**Point defects in crystals that contain silicon and their calculated density of states near the Fermi level and substitution energy**

The following table gives calculated values of density of states near the Fermi level and substitution energy for 17 point defects in crystals that contain silicon. The calculations were carried out in the unnamed plane-wave code at the r2SCAN+rVV10 level.

```
crystal,crystal structure,defect,DOS within 0.4 eV of the Fermi level (states/eV per atom),substitution energy (eV)
NiSi2,fluorite,"Hf-doped, cell of 24 atoms",0.36,3.0
RuSi,CsCl type,"Cu-doped, cell of 32 atoms",0.20,2.7
LuRu2Si2,I4/mmm,"Ni-doped, cell of 25 atoms",0.55,2.7
CoSi2,fluorite,"Ge-doped, cell of 24 atoms",0.20,2.5
ThRh2Si2,I4/mmm,"Bi-doped, cell of 25 atoms",0.53,2.5
Ta2Si,I4/mcm,"Cd-doped, cell of 24 atoms",0.52,2.5
WSi2,I4/mmm,"Ni-doped, cell of 27 atoms",0.15,2.1
NiSi,Pnma,"Sn-doped, cell of 32 atoms",0.26,1.3
Pd2Si,P-62m,"Co-doped, cell of 27 atoms",0.28,0.9
Cr3Si,Pm-3n,"As-doped, cell of 32 atoms",0.66,0.9
AlCo2Si2,P-3m1,"Ga-doped, cell of 45 atoms",0.36,0.6
FeSi,CsCl type,"Ga-doped, cell of 32 atoms",0.15,0.5
ThOs2Si2,I4/mmm,"Co-doped, cell of 25 atoms",0.43,0.2
Hf2Ti5NbSi8,Pmm2,"Y-doped, cell of 32 atoms",0.52,0.1
Ni2Si3,P6_3/mmc,"Pt-doped, cell of 30 atoms",0.26,-0.2
TiCoSi,P-62m,"Ni-doped, cell of 27 atoms",0.62,-0.2
SiTe2,CdI2 type,"Pt-doped, cell of 27 atoms",0.30,-1.8
```

Bi-doped ThRh2Si2 and Y-doped Hf2Ti5NbSi8 have nearly the same density of states near the Fermi level, 0.53 states/eV per atom and 0.52 states/eV per atom, but clearly different values of substitution energy, namely 2.5 eV and 0.1 eV. In the present set, the substitution energy varies without any clear dependence on the density of states near the Fermi level. The defects carry no charge, and their energies assume that atoms are exchanged with the pure elements.